# Crystals that contain sulfur: reflectance at 589 nm, extinction coefficient at 589 nm, median optical transition energy and minimum direct gap

The table below lists the reflectance at 589 nm, extinction coefficient at 589 nm, median optical transition energy and minimum direct gap of 7 crystals that contain sulfur, as calculated with r2SCAN+D3(BJ) in VASP.

| crystal | reflectance at 589 nm (%) | extinction coefficient at 589 nm | median optical transition energy (eV) | minimum direct gap (eV) |
|---|---|---|---|---|
| SnS2 (P6_3/mmc) | 32 | 0.7 | 5.07 | 0.594 |
| ZrS2 (P6_3/mmc) | 29 | 0.9 | 4.94 | 1.107 |
| HfS2 (P6_3/mmc) | 32 | 1.0 | 5.57 | 1.239 |
| Zr2PtS6 (P-31m) | 39 | 1.5 | 3.66 | 1.559 |
| ZrS2 (CdI2 type) | 38 | 0.8 | 4.59 | 1.807 |
| SnS2 (P6_3mc) | 26 | 0.0 | 5.87 | 1.882 |
| SiS2 (CdI2 type) | 23 | 0.0 | 6.91 | 2.348 |

As the median optical transition energy increases, the reflectance at 589 nm mostly decreases. HfS2 and ZrS2 (P6_3/mmc) form an exception: with median optical transition energy values of 5.57 eV and 4.94 eV, the reflectance at 589 nm of HfS2 (32 %) is higher than that of ZrS2 (P6_3/mmc) (29 %).